Listed below are 8 point defects in crystals that contain hafnium together with their density of states near the Fermi level and distance to the site's neighbours. These quantities were computed at the PBEsol level, and the unnamed code was used for all calculations.

```json
[
  {"crystal": "Hf2Ti3C2N3", "crystal structure": "R3m", "defect": "W-doped, cell of 40 atoms", "DOS within 0.4 eV of the Fermi level (states/eV per atom)": 0.33, "mean distance to neighbours (Å)": 2.1956},
  {"crystal": "HfTi7Si8", "crystal structure": "Pm", "defect": "12.5% Al", "DOS within 0.4 eV of the Fermi level (states/eV per atom)": 0.42, "mean distance to neighbours (Å)": 2.6305},
  {"crystal": "Zr3HfN4", "crystal structure": "Imm2", "defect": "6.25% Cl", "DOS within 0.4 eV of the Fermi level (states/eV per atom)": 0.28, "mean distance to neighbours (Å)": 2.4499},
  {"crystal": "HfTiSiC", "crystal structure": "Pm", "defect": "In-doped, cell of 32 atoms", "DOS within 0.4 eV of the Fermi level (states/eV per atom)": 0.44, "mean distance to neighbours (Å)": 2.7042},
  {"crystal": "Zr3HfNb2N6", "crystal structure": "P-6m2", "defect": "8.33% Sn", "DOS within 0.4 eV of the Fermi level (states/eV per atom)": 0.33, "mean distance to neighbours (Å)": 2.3831},
  {"crystal": "HfTiSi2", "crystal structure": "Pmn2_1", "defect": "25% Zr", "DOS within 0.4 eV of the Fermi level (states/eV per atom)": 0.35, "mean distance to neighbours (Å)": 2.7359},
  {"crystal": "Hf4TiC5", "crystal structure": "R-3m", "defect": "20% B", "DOS within 0.4 eV of the Fermi level (states/eV per atom)": 0.18, "mean distance to neighbours (Å)": 2.3401},
  {"crystal": "Hf5Ge3", "crystal structure": "P6_3/mcm", "defect": "5% Ti", "DOS within 0.4 eV of the Fermi level (states/eV per atom)": 0.51, "mean distance to neighbours (Å)": 2.7364}
]
```

Crystals with a higher density of states near the Fermi level tend to have a larger distance to the site's neighbours as well. An exception is found for W-doped Hf2Ti3C2N3 and Zr3HfN4 with 6.25% Cl. The density of states near the Fermi level of W-doped Hf2Ti3C2N3 is higher (0.33 states/eV per atom against 0.28 states/eV per atom), yet its distance to the site's neighbours is smaller (2.1956 Å against 2.4499 Å). When the crystals are grouped, the 3 that contain nitrogen show a mean distance to the site's neighbours of 2.3429 Å, while the remainder show 2.6294 Å.